This table holds the calculated maximum zone-centre phonon frequency without LO shift and density of 13 crystals of three elements. The calculations were done in SevenNet at the SevenNet-0 level. The mean atomic mass in the table is not a calculated result. It follows directly from the formula.

```
crystal	structure	mean atomic mass (u)	max. phonon at Γ, no LO shift (cm⁻¹)	density (g/cm³)
ZrAu7Pt	Imm2	185.0	156	16.950
TaCuW2	P4mm	153.0	174	16.418
SmFe2Pb2	I4/mmm	135.3	244	10.874
Ca3In2Sb4	Pnnm	93.0	146	4.926
Ta2NbC3	Amm2	81.8	585	11.598
Si2Ge2Sn	Cm	64.0	394	4.367
Ga2In3P5	R3m	63.9	335	4.387
Co2IrSi6	P-3m1	53.2	389	6.386
Ni4Si3Ge	Pm	49.0	348	6.474
ZrNb3O8	Pmm2	41.5	718	3.543
Na3CeF6	Fm-3m	32.3	487	2.979
Sc4GaN5	Immm	32.0	667	4.772
AlCuF4	R-3m	27.8	638	4.287
```

Crystals with a higher mean atomic mass mostly have a lower maximum zone-centre phonon frequency without LO shift. Ta2NbC3 and Ni4Si3Ge go against this tendency. With a mean atomic mass of 81.8 u, Ta2NbC3 is above Ni4Si3Ge (49.0 u), while the maximum zone-centre phonon frequency without LO shift of Ta2NbC3, 585 cm⁻¹, is higher than that of Ni4Si3Ge, 348 cm⁻¹.